### Computed density and volume per atom of crystals of space group Cmmm that contain sulfur

Calculations with GPAW at the PBE level supply the density and volume per atom of the 12 crystals of space group Cmmm that contain sulfur assembled in the table. The mean atomic mass requires no calculation, since it is fixed by the formula of each crystal.

| crystal | mean atomic mass (u) | density (g/cm³) | volume per atom (Å³) |
|---|---|---|---|
| HfTi3S4O4 | 43 | 4.7 | 15.140 |
| NbSO | 47 | 5.0 | 15.588 |
| MgCd3S4 | 61 | 5.1 | 20.039 |
| Ba2ZrHfS3O3 | 69 | 5.6 | 20.405 |
| HfTi3S8 | 48 | 3.9 | 20.639 |
| Ge3SnS4 | 58 | 4.6 | 21.181 |
| Hg3SnS4 | 106 | 7.9 | 22.184 |
| GeSnS4 | 53 | 4.0 | 22.383 |
| ZrHfS4 | 66 | 4.8 | 23.154 |
| Ga4Te3S | 87 | 5.3 | 27.158 |
| Pb4SeS3 | 125 | 7.5 | 27.718 |
| In4Te3S | 109 | 5.7 | 31.826 |

At one end of the range of densities stands Hg3SnS4 with 7.9 g/cm³, at the other HfTi3S8 with 3.9 g/cm³. In most of these crystals a higher density is matched by a higher mean atomic mass, although this holds as a tendency rather than a rule. One pair that goes against it is NbSO and Ge3SnS4. Although NbSO has the higher density, 5.0 g/cm³ compared with 4.6 g/cm³, its mean atomic mass of 47 u is lower than the 58 u of Ge3SnS4. The heavier atoms of Ge3SnS4 are more than offset by the larger space each occupies, 21.181 Å³ compared with 15.588 Å³ for NbSO, and this is why Ge3SnS4 is the less dense of the two. Ba2ZrHfS3O3 and In4Te3S have nearly the same density, 5.6 g/cm³ and 5.7 g/cm³, but clearly different mean atomic masses, 69 u and 109 u.